**Maximum gap near the Fermi level and distance to the site's neighbours of point defects in crystals that contain selenium**

For 16 point defects in crystals that contain selenium, we calculated the maximum gap near the Fermi level and distance to the site's neighbours with PBEsol as implemented in GPAW 26.7.0.

| crystal | crystal structure | defect | max. gap near the Fermi level (eV) | mean distance to neighbours (Å) |
|---|---|---|---|---|
| Zn6SeS5 | P3m1 | 20% As | 0.265 | 2.4480 |
| Ge4SnTe4Se | Cm | P-doped, cell of 30 atoms | 0.222 | 2.6758 |
| Ga2In2SeS3 | – | 25% Ge, sheet | 0.951 | 2.4964 |
| Ge4Se3S | – | I-doped, sheet, cell of 32 atoms | 0.251 | 3.0211 |
| HfSe2 | – | 12.5% Br, sheet | 0.389 | 2.7690 |
| Zn2TeSe | P3m1 | I-doped, cell of 36 atoms | 0.609 | 2.8071 |
| Cd2SeS | R3m | N-doped, cell of 28 atoms | 0.515 | 2.1519 |
| ZrSe2 | Pca2_1 | Hf-doped, cell of 24 atoms | 0.477 | 2.7172 |
| HfSeS | – | 14.3% I, sheet | 0.739 | 2.9972 |
| LiGaSe2 | I-42d | Ag-doped, cell of 32 atoms | 1.766 | 2.5994 |
| W2Mo2Se3S5 | – | 11.1% I, sheet | 1.232 | 2.8500 |
| Cu2ZnSnSe4 | I-4 | Cd-doped, +2.4% biaxial strain in the (001) plane, cell of 32 atoms | 0.240 | 2.6218 |
| ZnCd3Se4 | P-43m | Li-doped, cell of 32 atoms | 0.815 | 2.5170 |
| BiSbTeSe2 | – | P-doped, sheet, cell of 20 atoms | 0.815 | 2.6683 |
| ZnSe | P6_3mc | In-doped, cell of 36 atoms | 0.989 | 2.6760 |
| CdSe | wurtzite | As-doped, cell of 36 atoms | 0.398 | 2.5648 |

The distance to the site's neighbours does not follow the maximum gap near the Fermi level in any clear way here. The largest maximum gap near the Fermi level in the table belongs to Ag-doped LiGaSe2, at 1.766 eV, and the smallest maximum gap near the Fermi level to P-doped Ge4SnTe4Se, at 0.222 eV.